**Table of mean nearest-neighbour distance, transverse speed of sound and minimum optical phonon frequency for crystals of space group Pmm2 that contain gold**

For 12 crystals of space group Pmm2 that contain gold, the mean nearest-neighbour distance, transverse speed of sound and minimum optical phonon frequency were calculated with PET-OMat-S in UPET and are given below.

```json
[
  {"crystal": "Cu4AuPd3", "mean nearest-neighbour distance (Å)": 2.6223, "transverse speed of sound (km/s)": 2.011, "min. optical phonon at Γ (cm⁻¹)": 60.99},
  {"crystal": "MnCuAuPt", "mean nearest-neighbour distance (Å)": 2.7004, "transverse speed of sound (km/s)": 1.952, "min. optical phonon at Γ (cm⁻¹)": 79.47},
  {"crystal": "FeCuAuPt", "mean nearest-neighbour distance (Å)": 2.6692, "transverse speed of sound (km/s)": 1.928, "min. optical phonon at Γ (cm⁻¹)": 74.71},
  {"crystal": "ZnFeNiAu", "mean nearest-neighbour distance (Å)": 2.6048, "transverse speed of sound (km/s)": 1.894, "min. optical phonon at Γ (cm⁻¹)": 79.86},
  {"crystal": "CuAuPtRu", "mean nearest-neighbour distance (Å)": 2.6820, "transverse speed of sound (km/s)": 1.880, "min. optical phonon at Γ (cm⁻¹)": 74.06},
  {"crystal": "Ag2AuRu", "mean nearest-neighbour distance (Å)": 2.7386, "transverse speed of sound (km/s)": 1.852, "min. optical phonon at Γ (cm⁻¹)": 62.03},
  {"crystal": "CoAg2Au", "mean nearest-neighbour distance (Å)": 2.8048, "transverse speed of sound (km/s)": 1.565, "min. optical phonon at Γ (cm⁻¹)": 61.23},
  {"crystal": "NiCuAuSn", "mean nearest-neighbour distance (Å)": 2.6702, "transverse speed of sound (km/s)": 1.525, "min. optical phonon at Γ (cm⁻¹)": 47.46},
  {"crystal": "Ga2InAuSb4", "mean nearest-neighbour distance (Å)": 2.7131, "transverse speed of sound (km/s)": 1.427, "min. optical phonon at Γ (cm⁻¹)": 26.60},
  {"crystal": "Mg2InAu", "mean nearest-neighbour distance (Å)": 2.9275, "transverse speed of sound (km/s)": 1.395, "min. optical phonon at Γ (cm⁻¹)": 42.80},
  {"crystal": "Ag2AuIr", "mean nearest-neighbour distance (Å)": 2.8120, "transverse speed of sound (km/s)": 1.394, "min. optical phonon at Γ (cm⁻¹)": 39.07},
  {"crystal": "ZnAg2Au", "mean nearest-neighbour distance (Å)": 2.8484, "transverse speed of sound (km/s)": 1.391, "min. optical phonon at Γ (cm⁻¹)": 58.72}
]
```

In the table, ZnFeNiAu has the smallest mean nearest-neighbour distance, 2.6048 Å, and Mg2InAu the largest, 2.9275 Å. A higher transverse speed of sound mostly goes with a smaller mean nearest-neighbour distance. MnCuAuPt has a higher transverse speed of sound than ZnFeNiAu, 1.952 km/s against 1.894 km/s, but a larger mean nearest-neighbour distance, 2.7004 Å against 2.6048 Å. This runs against the trend. A further exception: Ag2AuRu has the higher transverse speed of sound (1.852 km/s against 1.525 km/s for NiCuAuSn), yet its mean nearest-neighbour distance is larger (2.7386 Å against 2.6702 Å).